### Results for crystals of two elements: elastic constant C11, bulk modulus and elastic constant C13

The table lists elastic constant C11, bulk modulus and elastic constant C13 for 12 crystals of two elements, calculated with PBE in Quantum ESPRESSO 7.5.

```json
[
  {"crystal": "SiSn", "structure": "wurtzite", "C11 (GPa)": 110.6, "bulk modulus (GPa)": 56, "C13 (GPa)": 21.99},
  {"crystal": "SiC", "structure": "P-6m2", "C11 (GPa)": 463.5, "bulk modulus (GPa)": 192, "C13 (GPa)": 29.47},
  {"crystal": "SrSi2", "structure": "CdI2 type", "C11 (GPa)": 121.9, "bulk modulus (GPa)": 55, "C13 (GPa)": 29.56},
  {"crystal": "GaP", "structure": "wurtzite", "C11 (GPa)": 149.5, "bulk modulus (GPa)": 76, "C13 (GPa)": 30.47},
  {"crystal": "CdS", "structure": "wurtzite", "C11 (GPa)": 77.4, "bulk modulus (GPa)": 53, "C13 (GPa)": 37.61},
  {"crystal": "ZnF2", "structure": "rutile", "C11 (GPa)": 112.7, "bulk modulus (GPa)": 98, "C13 (GPa)": 82.80},
  {"crystal": "CrSi2", "structure": "P6_422", "C11 (GPa)": 403.0, "bulk modulus (GPa)": 196, "C13 (GPa)": 105.16},
  {"crystal": "MoSi2", "structure": "P6_222", "C11 (GPa)": 404.4, "bulk modulus (GPa)": 206, "C13 (GPa)": 122.42},
  {"crystal": "NbAs", "structure": "WC type", "C11 (GPa)": 224.2, "bulk modulus (GPa)": 160, "C13 (GPa)": 130.98},
  {"crystal": "NbC", "structure": "WC type", "C11 (GPa)": 453.0, "bulk modulus (GPa)": 269, "C13 (GPa)": 133.39},
  {"crystal": "WSi2", "structure": "P6_422", "C11 (GPa)": 424.2, "bulk modulus (GPa)": 220, "C13 (GPa)": 141.80},
  {"crystal": "RuO2", "structure": "rutile", "C11 (GPa)": 294.3, "bulk modulus (GPa)": 257, "C13 (GPa)": 190.22}
]
```

Across the table, elastic constants C11 and bulk moduli mostly rise together. Exceptions exist, among them SiC and RuO2. The elastic constant C11 of SiC is higher (463.5 GPa versus 294.3 GPa), while its bulk modulus is lower (192 GPa versus 257 GPa).